Volume per atom and formation energy computed for crystals of space group I4/mmm

For 10 crystals of space group I4/mmm, volume per atom and formation energy were calculated with SevenNet-0 using SevenNet 0.13.0 and are tabulated below. Unlike the other columns, the mean atomic mass is taken from the formula.

\begin{tabular}{lrrr}
\hline
crystal & volume per atom (Å³) & formation energy (eV/atom) & mean atomic mass (u) \\
\hline
MnNi4Cu3 & 11.6 & -0.008 & 60 \\
Nb4CrN5 & 10.8 & -0.888 & 49 \\
Ru2Pb3O7 & 13.9 & -0.969 & 78 \\
Li3TaO4 & 9.3 & -2.477 & 33 \\
Fe2CoPt & 12.5 & -0.124 & 91 \\
Ni3Pt2 & 13.0 & 0.089 & 113 \\
SrLi2Ta2O7 & 12.2 & -2.843 & 48 \\
LiAgS & 23.3 & -0.687 & 49 \\
Mg2ScPO2 & 14.0 & -2.103 & 26 \\
CrNi3 & 11.0 & -0.059 & 57 \\
\hline
\end{tabular}

Ni3Pt2 has the highest formation energy (0.089 eV/atom), SrLi2Ta2O7 the lowest formation energy (-2.843 eV/atom). Where the mean atomic mass is higher, the formation energy is mostly higher as well. The trend does not hold for Ru2Pb3O7 and LiAgS. Ru2Pb3O7 has the higher mean atomic mass, 78 u against 49 u, but its formation energy is lower, -0.969 eV/atom against -0.687 eV/atom.